The formation energy and mean nearest-neighbour distance shown here for 8 crystals of space group P2/m were obtained by calculation, with PBEsol as the method and VASP as the program.

| crystal | formation energy (eV/atom) | mean nearest-neighbour distance (Å) |
|---|---|---|
| Mg3Al5 | 0.02 | 2.90 |
| BaNiPdAs2 | -0.71 | 2.59 |
| Al5Ni2Ru3 | -0.71 | 2.51 |
| ScVMo2 | 0.13 | 2.65 |
| Cu3AuGe4 | 0.03 | 2.49 |
| Ta6P5C | -0.54 | 2.37 |
| HfTi5N6 | -1.94 | 2.10 |
| Zr3Hf3CN5 | -1.84 | 2.25 |

The largest mean nearest-neighbour distance in the table belongs to Mg3Al5, at 2.90 Å, and the smallest to HfTi5N6, at 2.10 Å. On the whole, crystals with a larger mean nearest-neighbour distance also have a higher formation energy, though the pattern is not without exceptions. The tendency does not always hold. For BaNiPdAs2 the mean nearest-neighbour distance is 2.59 Å, for Cu3AuGe4 it is 2.49 Å. The formation energy of BaNiPdAs2 is -0.71 eV/atom, which is lower than the 0.03 eV/atom of Cu3AuGe4.